The surface energy, mean nearest-neighbour distance and ionisation energy given here for 12 films with (110) faces that contain nitrogen are results of PBEsol calculations run in Quantum ESPRESSO.

```
crystal        crystal structure    film  surface energy (J/m²)  mean nearest-neighbour distance (Å)  ionisation energy (eV)
NbN(110)                  I4_1md   7.1 Å                    3.1                                 2.12                     2.8
Y2Sc3N5(110)              I4/mmm   7.0 Å                    1.1                                 2.22                     3.2
Sc4AlN5(110)                I4/m  14.7 Å                    2.2                                 2.11                     3.5
Sc3Al2N5(110)             I4/mmm   8.7 Å                    1.1                                 2.07                     3.7
YSc4N5(110)                 I4/m  20.4 Å                    2.0                                 2.16                     3.9
Mg3BN3(110)               P4/mmm   4.4 Å                    0.8                                 1.75                     4.2
LaTaN2O(110)                Fmmm  11.2 Å                    1.3                                 2.06                     4.8
InAlN2(110)                I-42d   8.3 Å                    1.9                                 1.92                     5.3
MgSiN2(110)                I-42d   8.1 Å                    2.2                                 1.79                     5.4
GaN(110)             zinc blende   7.9 Å                    2.0                                 1.90                     5.8
Ge2N2O(110)               Cmc2_1  14.8 Å                    1.4                                 1.78                     6.6
BN(110)              zinc blende  19.1 Å                    3.2                                 1.54                     6.8
```

In general, the ionisation energy is lower where the mean nearest-neighbour distance is larger. Compared with Mg3BN3(110), GaN(110) goes against the tendency. Its mean nearest-neighbour distance is larger (1.90 Å against 1.75 Å), but its ionisation energy is higher (5.8 eV against 4.2 eV).